For 14 crystals that contain cadmium, the table reports band gap, formation energy and volume per atom as obtained from calculations with WC. These calculations were carried out in SIESTA.

```
crystal            band gap (eV)  formation energy (eV/atom)  volume per atom (Å³)
Mg3CdS4 (Cm)               2.590                     -1.2533                23.644
Mg3CdSe2S2 (Cm)            2.171                     -1.1658                25.426
Ta2Cd2O7 (Fd-3m)           2.031                     -2.3929                12.713
Mg5Cd3Se8 (P222)           1.794                     -0.9780                27.040
CdZnS2 (P3m1)              1.471                     -0.7115                22.208
Zn3CdSe4 (P-43m)           1.065                     -0.5786                24.410
Mg2Zn5CdO8 (Pm)            1.015                     -1.7624                12.388
ZnCdSn2O6 (R3)             0.982                     -1.6245                12.279
Cd4TeSe3 (Pmm2)            0.398                     -0.4823                29.789
MgCd3O4 (Pm)               0.280                     -1.4585                15.218
Cd2HgTe2Se (P3m1)          0.000                     -0.3094                32.606
Cd2Hg5S7 (R3m)             0.000                     -0.3757                25.740
Cd2Hg5Se7 (R3m)            0.000                     -0.3538                29.521
Mn2Cd2O7 (Fd-3m)           0.000                     -1.4412                10.659
```

Crystals with a larger volume per atom tend to have a higher formation energy. The trend does not hold for Ta2Cd2O7 relative to Mn2Cd2O7. The volume per atom is larger for Ta2Cd2O7 (12.713 Å³) than for Mn2Cd2O7 (10.659 Å³). The formation energy of Ta2Cd2O7 (-2.3929 eV/atom) is nonetheless lower than that of Mn2Cd2O7 (-1.4412 eV/atom). A further exception is Mg3CdSe2S2, which has a larger volume per atom than CdZnS2 (25.426 Å³ against 22.208 Å³). Its formation energy, however, is lower, at -1.1658 eV/atom against -0.7115 eV/atom. Cd2HgTe2Se shows the largest volume per atom in the table, with 32.606 Å³. Mn2Cd2O7 lies at the other end, with 10.659 Å³.